### Calculated volume per atom, band gap and formation energy for crystals that contain lanthanum

For 8 crystals that contain lanthanum, the volume per atom, band gap and formation energy were calculated with vdW-DF-cx using SIESTA 5.4.2. The results are collected in the following table. Unlike the other columns, the mean atomic mass is derived from the formula alone and not from the calculations.

```
crystal     structure  mean atomic mass (u)  volume per atom (Å³)  band gap (eV)  formation energy (eV/atom)
LaSc3           Fm-3m                    68                26.329           0.00                       0.092
LaAu3           Fm-3m                   182                21.687           0.00                      −0.654
LiLa4AuO8        Cmmm                    63                13.852           1.35                      −2.831
RbLaMgMoO6      F-43m                    44                12.542           1.92                      −2.810
LaAl2BiO6      P4/nbm                    50                10.887           2.82                      −3.031
NaLaZr2O6        Amm2                    44                13.926           3.16                      −3.477
LaSbO3            R3m                    62                20.682           3.19                      −2.371
LaYI2O2          Imma                    86                24.580           3.50                      −3.096
```

The band gap and the formation energy show a broad tendency to run in opposite directions. Crystals with a larger band gap mostly have a lower formation energy. The trend does not hold for all pairs. The band gap of LaSbO3 is larger than that of LiLa4AuO8 (3.19 eV against 1.35 eV), but its formation energy is higher (−2.371 eV/atom against −2.831 eV/atom).